For 16 crystals of space group I-42m, the maximum zone-centre phonon frequency without LO shift, volume per atom and minimum optical phonon frequency were calculated with LDA using CP2K 2026.2. The values are given below.

```
crystal     max. phonon at Γ, no LO shift (cm⁻¹)  volume per atom (Å³)  min. optical phonon at Γ (cm⁻¹)
Si7C                                         707                  16.6                              167
Si7Ge                                        511                  19.8                              127
Si7Sn                                        509                  20.9                              110
Cu2ZnSnS4                                    351                  18.9                               77
K2GaInSe4                                    257                  25.4                               70
Rb2GaInSe4                                   254                  27.4                               64
ZnCu2GeSe4                                   266                  20.9                               61
Cu2ZnSnSe4                                   231                  22.1                               58
ZnCu2GeTe4                                   224                  26.3                               54
KTl2AsO4                                     735                  18.3                               51
Cs2GaInSe4                                   250                  30.1                               50
Cu2HgGeS4                                    375                  18.9                               48
Cu2HgGeTe4                                   222                  27.6                               39
Cu2HgPbTe4                                   189                  29.7                               39
Cs2HgSnTe4                                   184                  36.7                               26
GaIn3S4                                      360                  22.5                              -50
```

- The smallest volume per atom is obtained for Si7C (16.6 Å³) and the largest volume per atom for Cs2HgSnTe4 (36.7 Å³).
- Volume per atom and maximum zone-centre phonon frequency without LO shift run roughly against each other: the crystals with a larger volume per atom mostly have a lower maximum zone-centre phonon frequency without LO shift.
- A counterexample is given by Si7Sn and Cu2ZnSnS4. Although Si7Sn has the larger volume per atom (20.9 Å³ against 18.9 Å³), a higher maximum zone-centre phonon frequency without LO shift is obtained for it (509 cm⁻¹ against 351 cm⁻¹).
- The series K2GaInSe4 25.4 Å³, Rb2GaInSe4 27.4 Å³, Cs2GaInSe4 30.1 Å³ differs only in one element, taken from successive rows of the same group. The volume per atom rises steadily along it.
- When only the 4 crystals that contain tellurium are considered, the mean volume per atom is 30.1 Å³. The rest average 21.8 Å³.

In the table above, imaginary phonon frequencies are listed as negative numbers. Where such a frequency appears, the structure is not stable in the form given.